## Bulk modulus and volume per atom across crystals of space group Cmmm

The table below lists the bulk modulus and volume per atom of 14 crystals of space group Cmmm, all calculated with SevenNet-l3i5 in SevenNet 0.13.0.

```
crystal     bulk modulus (GPa)  volume per atom (Å³)
ScAlGaN3                 214.6                  10.1
Hf2SiGeO8                223.5                  10.8
TaV3O8                   206.5                  10.9
Sc3InN4                  181.5                  12.0
TaNbO4                   221.3                  12.2
BiVO4                    148.9                  12.9
BiAsO4                   150.5                  13.2
Co3IrSi8                 166.3                  13.4
SnTeO4                   155.6                  13.7
MoTe2O9                  132.6                  15.1
Al2Mo                    138.8                  15.2
WMo2O9                   148.7                  15.6
AgMo3                    195.0                  16.3
RbBaFe4As4                60.5                  20.3
```

In this set, Hf2SiGeO8 has the highest bulk modulus, 223.5 GPa, and RbBaFe4As4 the lowest, 60.5 GPa. On the whole, volume per atom and bulk modulus move in opposite directions here. Where the volume per atom is larger, the bulk modulus is usually lower. AgMo3 and BiVO4 go against the trend. The volume per atom is larger for AgMo3 (16.3 Å³ versus 12.9 Å³), but the bulk modulus of AgMo3 (195.0 GPa) is higher than that of BiVO4 (148.9 GPa).